Calculated band gaps for crystals that contain copper

The following table gives band gaps for 8 crystals that contain copper, as calculated by VASP 6.6.1 at the r2SCAN+rVV10 level. All structures had been relaxed beforehand using HSE06. The mean atomic mass is not a calculated result. It follows from the chemical formula.

```
crystal      structure  mean atomic mass (u)  band gap (eV)
CdCu2SiS4       Pmn2_1                 49.48           1.38
GaCuS2            R-3m                 49.35           0.86
CuAgHgSiTe4        I-4                113.81           0.19
CdCuAgSiTe4        I-4                102.79           0.62
AlGa2Cu3S6        C2/m                 45.79           1.07
ZnCu2SiS4       Pmn2_1                 43.60           1.72
MnCu2SiS4       Pmn2_1                 42.29           1.28
AlCuS2            R-3m                 38.66           1.81
```

In most cases, the larger the band gap, the lower the mean atomic mass. CdCu2SiS4 and AlGa2Cu3S6 do not follow this tendency. The band gap of CdCu2SiS4 is larger (1.38 eV vs. 1.07 eV), yet its mean atomic mass is higher than that of AlGa2Cu3S6 (49.48 u vs. 45.79 u). The largest value of band gap belongs to AlCuS2 (1.81 eV), the smallest to CuAgHgSiTe4 (0.19 eV).